# Maximum atomic spin moment and density of states near the Fermi level results for point defects in crystals that contain cobalt

All values in this table were calculated with r2SCAN, using VASP. It covers the maximum atomic spin moment and density of states near the Fermi level of 7 point defects in crystals that contain cobalt. Before these calculations, all structures were relaxed with PBEsol.

| crystal | crystal structure | defect | max. spin moment of an atom (μB) | DOS within 0.4 eV of the Fermi level (states/eV per atom) |
|---|---|---|---|---|
| Al2CoNi | P4/mmm | 25% Pt | 1.1 | 0.3 |
| Co3Rh | P-6m2 | 25% Pd | 1.9 | 0.8 |
| TiAlCo4 | F-43m | Pb-doped, cell of 24 atoms | 1.5 | 1.0 |
| Cr2CoO4 | spinel | Mg-doped, cell of 28 atoms | 2.9 | 0.0 |
| Co2B | I4/mcm | O-doped, cell of 24 atoms | 1.6 | 0.7 |
| Co2Cu | P-3m1 | Zn-doped, cell of 27 atoms | 1.8 | 0.7 |
| Co3W | P6_3/mmc | Zn-doped, cell of 24 atoms | 0.8 | 0.6 |

The density of states near the Fermi level ranged from 0.0 states/eV per atom for Mg-doped Cr2CoO4 to 1.0 states/eV per atom for Pb-doped TiAlCo4. Across these crystals, the maximum atomic spin moment gave no useful indication of the density of states near the Fermi level.